## Volume per atom and formation energy of crystals of three elements

The table summarizes the volume per atom and formation energy computed for 9 crystals of three elements, using the rev-vdW-DF2 method as implemented in VASP. The mean atomic mass is not a calculated result but follows directly from the chemical formula.

```
crystal,volume per atom (Å³),mean atomic mass (u),formation energy (eV/atom)
Pb2TeSe (Pmc2_1),32.33,155.24,-0.45
Sb4Te3Se3 (Cm),29.95,110.68,-0.21
WBiI (P-6m2),25.47,173.24,0.58
Re4Te5Se3 (Pm),23.52,134.98,0.01
HfTi3Se8 (P-3m1),22.21,79.49,-1.19
Pt4Se7S (Pm),20.32,113.76,-0.39
InAuO (Pma2),20.29,109.26,-0.35
Pt3GeO4 (Cm),13.41,90.23,-0.25
ScB2N3 (R-3c),10.00,18.10,-1.15
```

- A higher mean atomic mass is generally accompanied by a larger volume per atom, although the trend is not strict.
- One counterexample is found in Re4Te5Se3, whose mean atomic mass is higher than that of Sb4Te3Se3 (134.98 u against 110.68 u) while its volume per atom is smaller (23.52 Å³ against 29.95 Å³).
- A close match in mean atomic mass between Sb4Te3Se3 (110.68 u) and InAuO (109.26 u) is not reflected in the volume per atom, which amounts to 29.95 Å³ and 20.29 Å³, respectively.